The minimum optical phonon frequency, effective hole mass, effective electron mass and volume per atom of crystals of space group Cmmm that contain oxygen

Here we compare 10 crystals of space group Cmmm that contain oxygen by their minimum optical phonon frequency, effective hole mass, effective electron mass and volume per atom. The values are not measured but calculated, with PBEsol in GPAW 26.7.0.

| crystal | min. optical phonon at Γ (cm⁻¹) | hole mass (mₑ) | electron mass (mₑ) | volume per atom (Å³) |
|---|---|---|---|---|
| NbBiO4 | -185.1 | 0.35 | 0.5 | 13.96 |
| ZrTeO4 | -253.4 | 2.49 | 0.4 | 13.37 |
| Hf2GeSnO8 | 80.6 | 1.74 | 0.3 | 11.68 |
| HfGeO4 | 124.8 | 1.67 | 0.3 | 11.05 |
| GeSnO4 | 113.5 | 1.34 | 0.2 | 10.78 |
| SiGeSn2O8 | 120.2 | 1.35 | 0.2 | 10.36 |
| ZrSiO4 | 133.9 | 1.69 | 0.6 | 10.29 |
| ZrSi3O8 | -79.3 | 1.70 | 0.9 | 9.10 |
| Si3SnO8 | 172.9 | 1.34 | 0.4 | 8.93 |
| Si3GeO8 | 194.6 | 1.25 | 0.4 | 8.32 |

There is a tendency for volume per atom and minimum optical phonon frequency to run in opposite directions: a larger volume per atom generally comes with a lower minimum optical phonon frequency. Not every pair fits, however. For HfGeO4 and ZrSi3O8 the volume per atom is 11.05 Å³ and 9.10 Å³, and the minimum optical phonon frequency is 124.8 cm⁻¹ and -79.3 cm⁻¹, so the larger volume per atom here goes with the higher minimum optical phonon frequency.

Frequencies listed with a minus sign are imaginary frequencies. Where one appears, the structure is not stable in the form given.